The following table covers 8 crystals that contain nitrogen and gives their minimum optical phonon frequency, density, maximum zone-centre phonon frequency without LO shift and formation energy as calculated with PET-MAD-S 1.6 in UPET 0.3.1.

```
crystal     structure  min. optical phonon at Γ (cm⁻¹)  density (g/cm³)  max. phonon at Γ, no LO shift (cm⁻¹)  formation energy (eV/atom)
AlGa4N5           I-4                           197.47              5.6                                 708.7                      -0.867
CaSnN2           R-3m                           105.98              4.0                                 822.2                      -0.042
HfNb2Mo3N6       P3m1                            85.42              9.6                                 552.2                      -0.875
In6AsN5            Cm                            51.02              6.7                                 578.4                      -0.045
YGa5N6           P3m1                            26.81              5.8                                 767.4                      -0.740
TiTaNbN3         Imm2                           -30.91              9.8                                 576.7                      -1.416
ScAl3B2N6          Cm                           -60.41              3.1                                1287.5                      -1.117
Ti2NbMoN4        Cmmm                          -252.02              7.1                                 594.8                      -1.329
```

At -0.042 eV/atom, the formation energy of CaSnN2 is the highest in the set. TiTaNbN3 has the lowest, -1.416 eV/atom. A higher formation energy usually goes with a higher minimum optical phonon frequency in this set. Compare In6AsN5 and AlGa4N5. The formation energy of In6AsN5 is higher, -0.045 eV/atom against -0.867 eV/atom, yet its minimum optical phonon frequency of 51.02 cm⁻¹ is lower than the 197.47 cm⁻¹ of AlGa4N5. The mean formation energy is -1.207 eV/atom over the 3 crystals that contain niobium and -0.562 eV/atom over the others.

The table lists imaginary phonon frequencies as negative values. Any such value shows that the structure is unstable in the form given here. The calculations say nothing about whether each of these crystals can be made. Some of them exist only on paper.